The table below lists the interlayer binding energy and band gap of 10 sheets that contain bismuth, calculated at the PBE+D3(BJ) level with Quantum ESPRESSO 7.5.

```
crystal                       form  binding energy of the two layers (J/m²)  band gap (eV)
BiSbS3          parallel, S over S                                    0.204            0.8
BiSbTe3       parallel, Te over Te                                    0.242            0.6
Bi2Se2S       parallel, Se over Se                                    0.225            0.7
InBiPBr       parallel, Bi over Br                                    0.304            0.0
Bi2Te3     turned 180°, Te over Te                                    0.226            0.8
Bi2TeSe2      parallel, Se over Te                                    0.416            0.7
Bi2Te2Se   turned 180°, Te over Te                                    0.232            0.7
Bi2S3        turned 180°, S over S                                    0.194            1.0
BiSbTe2S      parallel, Te over Te                                    0.247            0.7
BiSbTe2Se  turned 180°, Te over Se                                    0.422            0.5
```

A smaller band gap is mostly found in crystals whose interlayer binding energy is higher. This trend does not hold for every pair, however. Of Bi2TeSe2 and BiSbTe3, Bi2TeSe2 has the higher interlayer binding energy (0.416 J/m² against 0.242 J/m²), yet its band gap (0.7 eV) is larger than that of BiSbTe3 (0.6 eV). For the 4 crystals that contain sulfur, the mean band gap amounts to 0.8 eV, whereas the other crystals have a mean of 0.6 eV.